The following formation energy and volume per atom of 10 crystals of space group Cmcm that contain carbon were calculated with VASP 6.6.1 at the PBE level.

| crystal | formation energy (eV/atom) | volume per atom (Å³) |
|---|---|---|
| CoMo3BC2 | 0.048 | 10.0 |
| Zn2Fe2C | 0.070 | 10.9 |
| V2CrSiC | −0.429 | 11.5 |
| HoCrC2 | −0.246 | 11.6 |
| Sc2Mn4Al3C3 | −0.422 | 12.1 |
| DyMn2PC | −0.708 | 13.0 |
| HoMn2AsC | −0.514 | 13.9 |
| ErV2SiC | −0.493 | 15.0 |
| LuRe2SiC | −0.431 | 15.4 |
| LaRe2SiC | −0.429 | 16.6 |

The volume per atom of LaRe2SiC, 16.6 Å³, is the largest volume per atom listed, while that of CoMo3BC2, 10.0 Å³, is the smallest volume per atom. In general, the volume per atom is smaller where the formation energy is higher. Compare LaRe2SiC with DyMn2PC: the formation energy is −0.429 eV/atom against −0.708 eV/atom, while the volume per atom is 16.6 Å³ against 13.0 Å³, so the volume per atom of LaRe2SiC is larger despite its higher formation energy. LuRe2SiC is also an exception: its formation energy of −0.431 eV/atom is higher than the −0.514 eV/atom of HoMn2AsC, yet its volume per atom of 15.4 Å³ is larger than that of HoMn2AsC (13.9 Å³). Similar formation energies (−0.422 eV/atom for Sc2Mn4Al3C3, −0.429 eV/atom for LaRe2SiC) come here with clearly different volumes per atom, 12.1 Å³ and 16.6 Å³.